Crystals that contain ruthenium compared by densities of states near the Fermi level

For this comparison I took 9 crystals that contain ruthenium and calculated their densities of states near the Fermi level with r2SCAN+D3(BJ), using the unnamed plane-wave code. No calculation lies behind the mean atomic mass. The formula fixes it.

```
crystal           mean atomic mass (u)  DOS within 0.2 eV of the Fermi level (states/eV per atom)
Ru3Mo (P6_3/mmc)                 99.79                                                      0.885
NbGaRhRu (P4mm)                  91.65                                                      0.627
NbCuRhRu (P4mm)                  90.11                                                      0.384
CuRuMo2 (P4mm)                   89.13                                                      0.930
RuSe2 (rutile)                   86.34                                                      0.438
TiAlRu2 (P4/mmm)                 69.25                                                      0.577
RuS2 (rutile)                    55.06                                                      0.346
TiRuO4 (Cmmm)                    35.49                                                      0.391
Mg3RuC4 (Immm)                   27.75                                                      0.352
```

CuRuMo2 has the highest density of states near the Fermi level here (0.930 states/eV per atom), while RuS2 sits at the other end with 0.346 states/eV per atom. The density of states near the Fermi level and the mean atomic mass largely move in step: the higher the one, the higher the other, as a rule. The tendency does not hold for TiAlRu2 compared with NbCuRhRu. Although the density of states near the Fermi level of TiAlRu2 is higher (0.577 states/eV per atom against 0.384 states/eV per atom), its mean atomic mass, 69.25 u, is lower than the 90.11 u of NbCuRhRu.